Density, formation energy and volume per atom across crystals that contain sulfur

This table gives calculated density, formation energy and volume per atom for 11 crystals that contain sulfur. The calculations used SevenNet-l3i5 and were run in SevenNet 0.13.0. The mean atomic mass is not a calculated result. It follows from the formula.

| crystal | density (g/cm³) | formation energy (eV/atom) | volume per atom (Å³) | mean atomic mass (u) |
|---|---|---|---|---|
| Hf4TeS3O20 (Pm) | 4.516 | -2.1702 | 16.5 | 45 |
| Hf2Sn2S5O3 (Cm) | 5.811 | -1.3965 | 19.1 | 67 |
| TiAgS2 (R3m) | 5.182 | -0.8528 | 17.6 | 55 |
| Li2NbVS6 (R3) | 3.123 | -0.8294 | 18.6 | 35 |
| KNa2SbS4 (I-42m) | 2.673 | -0.8200 | 26.0 | 42 |
| Si2TeS3 (C2) | 2.942 | -0.4679 | 26.3 | 47 |
| PbSeS (P4/mbm) | 6.749 | -0.3090 | 26.1 | 106 |
| PbS2 (I4/mcm) | 6.190 | -0.2994 | 24.3 | 90 |
| CdHgTeS (P3m1) | 6.235 | -0.2879 | 31.5 | 118 |
| Si2Te3S (C2) | 3.979 | -0.1818 | 32.8 | 79 |
| Cu2S (Cmcm) | 5.305 | -0.1420 | 16.6 | 53 |

By density, PbSeS comes out on top with 6.749 g/cm³ and KNa2SbS4 at the bottom with 2.673 g/cm³. There is a clear tendency here. Where the density is higher, the mean atomic mass is usually higher too.

Cu2S and Si2Te3S go against this. Cu2S has the higher density (5.305 g/cm³ against 3.979 g/cm³), yet its mean atomic mass is lower (53 u against 79 u). Why is Si2Te3S less dense than Cu2S when its atoms are heavier? Each atom in Si2Te3S occupies 32.8 Å³, against 16.6 Å³ in Cu2S, and that outweighs the extra mass.